Below you'll find degree of spin polarisation near the Fermi level and Fermi velocity for 9 crystals that contain chromium. These are calculated values (r2SCAN+rVV10, run in VASP 6.6.1). Before these calculations, the structures had been relaxed with PBE, which is another method.

```
crystal  structure  degree of spin polarisation (%)  mean Fermi velocity (×10⁵ m/s)
TiCrN2        P3m1                              6.3                            3.55
CrTe     rock salt                            100.0                            7.78
Cr2BiP       P-6m2                             12.7                            4.08
CrSb     NiAs type                             69.7                            5.04
MnCrSb2      P-3m1                             24.9                            5.71
CrWSiN        Pmm2                             20.7                            2.94
CrAuSe2      P-3m1                             39.7                            4.12
MnCrBi2      P-3m1                             60.2                            7.14
CrAuTe2      P-3m1                             35.2                            5.38
```

The degree of spin polarisation near the Fermi level ranges from 6.3 % for TiCrN2 up to 100.0 % for CrTe. Going up in Fermi velocity, the degree of spin polarisation near the Fermi level mostly goes up as well: a higher Fermi velocity tends to come with a higher degree of spin polarisation near the Fermi level. A case that breaks the pattern is MnCrSb2. Its Fermi velocity is higher than that of CrSb (5.71 ×10⁵ m/s vs. 5.04 ×10⁵ m/s), and still its degree of spin polarisation near the Fermi level is lower, 24.9 % against 69.7 % for CrSb.